Computed change in volume per atom and maximum atomic spin moment of point defects in crystals that contain yttrium

The table lists the change in volume per atom and maximum atomic spin moment of 12 point defects in crystals that contain yttrium, which we calculate with PBEsol in GPAW.

| crystal | crystal structure | defect | change in volume (%) | max. spin moment of an atom (μB) |
|---|---|---|---|---|
| YAlO3 | R-3c | 25% Cd | 11.51 | 0.10 |
| LaYAl2O6 | R32 | Sn-doped, cell of 40 atoms | 4.16 | 0.23 |
| YScAl4N6 | Cm | Ge-doped, cell of 36 atoms | 4.04 | 0.14 |
| YCo2 | cubic Laves | 25% Sr | 2.83 | 1.18 |
| YAl3O6 | R3 | 8.33% Ge | 2.29 | 0.25 |
| Y2Si2O7 | C2/m | 25% Al | 2.28 | 0.20 |
| Y2PF3 | Cmmm | Si-doped, cell of 24 atoms | 2.03 | 0.20 |
| YNi5 | P6/mmm | 10% Fe | 1.06 | 2.47 |
| LuYTa2O8 | C2 | 12.5% F | 0.96 | 0.40 |
| YNbO4 | P2/c | Mo-doped, cell of 24 atoms | −0.13 | 0.73 |
| LuYF6 | P2/m | Hf-doped, cell of 32 atoms | −1.34 | 0.65 |
| YF3 | ReO3 type | Mn-doped, cell of 32 atoms | −3.48 | 3.66 |

The change in volume per atom ranges from −3.48 % for Mn-doped YF3 to 11.51 % for YAlO3 with 25% Cd. Crystals with a larger maximum atomic spin moment mostly have a smaller change in volume per atom. YCo2 with 25% Sr and Si-doped Y2PF3 run against this tendency: YCo2 with 25% Sr has the larger maximum atomic spin moment of the two (1.18 μB against 0.20 μB), yet its change in volume per atom, 2.83 %, is larger than that of Si-doped Y2PF3, 2.03 %. A similar exception appears for YNi5 with 10% Fe and Hf-doped LuYF6: the maximum atomic spin moment of YNi5 with 10% Fe is larger than that of Hf-doped LuYF6 (2.47 μB against 0.65 μB), but the change in volume per atom of YNi5 with 10% Fe is larger (1.06 % against −1.34 %). For the 4 crystals that contain aluminium, the mean change in volume per atom is 5.50 %, while the remaining crystals average 0.53 %.